The surface energy, band gap, electron affinity and mean nearest-neighbour distance given below for 18 films with (11-20) faces come from calculations with PBEsol in VASP 6.6.1.

| crystal | crystal structure | film | surface energy (J/m²) | band gap (eV) | electron affinity (eV) | mean nearest-neighbour distance (Å) |
|---|---|---|---|---|---|---|
| AlIn4As5(11-20) | R3m | 6.4 Å | 0.6 | 0.38 | 4.65 | 2.575 |
| GaInN2(11-20) | P3m1 | 6.7 Å | 1.4 | 0.90 | 4.63 | 1.940 |
| Hg2TeSe(11-20) | R3m | 9.0 Å | 0.2 | 0.56 | 4.51 | 2.650 |
| InAlN2(11-20) | R3m | 4.9 Å | 1.7 | 0.52 | 4.45 | 1.895 |
| Cd5SeS4(11-20) | R3m | 8.3 Å | 0.4 | 1.59 | 4.34 | 2.486 |
| InSb(11-20) | wurtzite | 6.9 Å | 0.4 | 0.65 | 4.29 | 2.814 |
| GaIn2P3(11-20) | P3m1 | 8.1 Å | 0.7 | 1.25 | 4.03 | 2.427 |
| ZnHgSe2(11-20) | R3m | 4.1 Å | 0.2 | 1.66 | 3.95 | 2.430 |
| MgSiN2(11-20) | R3m | 4.6 Å | 1.4 | 1.28 | 3.80 | 1.761 |
| Al4SbAs2P(11-20) | R3m | 4.1 Å | 0.6 | 1.80 | 3.80 | 2.398 |
| GaInAsN(11-20) | P3m1 | 3.8 Å | 0.5 | 1.77 | 3.59 | 2.030 |
| MgZnSe2(11-20) | P3m1 | 6.1 Å | 0.4 | 2.49 | 3.48 | 2.432 |
| BaHfS3(11-20) | P3m1 | 6.7 Å | 0.1 | 2.00 | 3.42 | 2.512 |
| RbTiPBr2(11-20) | P-6m2 | 6.3 Å | 0.2 | 1.36 | 3.25 | 2.619 |
| CaZn2P2(11-20) | P-3m1 | 8.0 Å | 0.9 | 1.23 | 2.99 | 2.461 |
| YZnPO(11-20) | R-3m | 3.8 Å | 1.0 | 1.81 | 2.96 | 2.209 |
| LiYS2(11-20) | R-3m | 3.9 Å | 0.8 | 3.02 | 2.65 | 2.413 |
| ScGaN2(11-20) | P3m1 | 8.4 Å | 1.4 | 1.84 | 2.56 | 1.943 |

The electron affinity tends to run against the band gap, being smaller for most crystals whose band gap is larger. Al4SbAs2P(11-20) and CaZn2P2(11-20) go against this tendency: with a band gap of 1.80 eV, Al4SbAs2P(11-20) exceeds CaZn2P2(11-20) (1.23 eV) in this respect, yet its electron affinity, 3.80 eV, is larger than that of CaZn2P2(11-20), 2.99 eV. The 6 crystals that contain indium have a mean electron affinity of 4.27 eV, compared with 3.48 eV for the others. Across the table, the electron affinity ranges from 2.56 eV for ScGaN2(11-20) to 4.65 eV for AlIn4As5(11-20). A similar band gap, 1.25 eV for GaIn2P3(11-20) and 1.23 eV for CaZn2P2(11-20), does not mean a similar electron affinity here: the values are 4.03 eV and 2.99 eV.